The following values of band gap, basal-plane lattice thermal conductivity at 300 K and maximum zone-centre phonon frequency without LO shift were computed for 6 crystals that contain selenium. All calculations were performed with r2SCAN+D3(BJ) in the unnamed code.

| crystal | structure | band gap (eV) | basal-plane lattice thermal conductivity at 300 K (W/(m K)) | max. phonon at Γ, no LO shift (cm⁻¹) |
|---|---|---|---|---|
| SnSe2 | CdI2 type | 0.94 | 10 | 251.04 |
| InSe | P-6m2 | 0.83 | 11 | 228.54 |
| InSe | R3m | 0.83 | 12 | 228.35 |
| MoSe2 | P6_3/mmc | 0.98 | 53 | 356.45 |
| WSe2 | P6_3mc | 1.18 | 53 | 311.78 |
| WSe2 | R3m | 1.16 | 58 | 308.77 |

As a rule, though not without exceptions, the band gap is larger for those crystals whose maximum zone-centre phonon frequency without LO shift is higher. An exception to this is found in MoSe2 and WSe2 (P6_3mc). The maximum zone-centre phonon frequency without LO shift of MoSe2 is higher (356.45 cm⁻¹ against 311.78 cm⁻¹), yet its band gap is smaller, at 0.98 eV compared with 1.18 eV. The maximum zone-centre phonon frequency without LO shift ranges from 228.35 cm⁻¹ for InSe (R3m) to 356.45 cm⁻¹ for MoSe2.